### Computed values of lattice parameter b and density for crystals of space group Ibam

The table below lists the lattice parameter b and density of 6 crystals of space group Ibam, as I calculated them with r2SCAN+D3(BJ) in the unnamed code.

| crystal | b (Å) | density (g/cm³) |
|---|---|---|
| BeI2 | 11.3917 | 4.22 |
| SiSe2 | 9.6829 | 3.68 |
| SnS2 | 8.6458 | 3.47 |
| GeS2 | 8.9149 | 2.93 |
| SiS2 | 9.6068 | 2.10 |
| BeCl2 | 9.7371 | 2.02 |

The density of BeI2, 4.22 g/cm³, is the highest in the table, and that of BeCl2, 2.02 g/cm³, is the lowest. There is no clear tendency linking the lattice parameter b with the density among these crystals. For SiS2 2.10 g/cm³, GeS2 2.93 g/cm³, SnS2 3.47 g/cm³, I find the density rising with each step down the group.